### Table of ionisation energy and electron affinity for films that contain gallium

Each row is one of 12 films that contain gallium. The columns give the ionisation energy and electron affinity. These are calculated values (PBEsol, CP2K 2026.2). Structure relaxation was a separate step. It used another method, PBE.

```
crystal            crystal structure                     film  ionisation energy (eV)  electron affinity (eV)
AlGa4Sb5(11-20)                  R3m                    8.8 Å                     4.6                   4.043
GaAlN2(100)                   Pca2_1                    5.5 Å                     5.8                   3.582
ScAlGaN3(11-20)                 P3m1                    6.1 Å                     4.4                   3.614
Al3Ga2As3P2(100)                Imm2                    8.0 Å                     5.4                   4.284
AlGa4As5(100)                    I-4                   13.6 Å                     4.4                   3.573
Al5Ga2N7(0001)                     –  15 Å, Ga at the surface                     4.9                   2.672
Al3GaPN3(11-20)                 P3m1                    6.6 Å                     5.0                   3.560
AlGa2Sb2As(100)                 Imm2                    4.3 Å                     4.9                   4.169
Ga3AlN4(11-20)                  P3m1                    4.8 Å                     5.6                   4.286
TaGaC2(11-20)                    R3m                    5.2 Å                     4.0                   3.907
Ga3SbAsP(010)                     Cm                    6.2 Å                     5.0                   4.762
Ga2InBiAs2(11-20)               P3m1                    6.4 Å                     4.6                   4.373
```

- Al5Ga2N7(0001) has the smallest electron affinity of all entries. Ga3SbAsP(010) has the largest electron affinity.
- Electron affinity and ionisation energy seem unrelated in this set of crystals. Neither follows the other in a clear way.
- Compare GaAlN2(100) and ScAlGaN3(11-20). The electron affinity is nearly equal (3.582 eV and 3.614 eV). The ionisation energy, however, is 5.8 eV and 4.4 eV.
- Take the 5 crystals that contain nitrogen. On average, their electron affinity is 3.543 eV. The other crystals average 4.159 eV.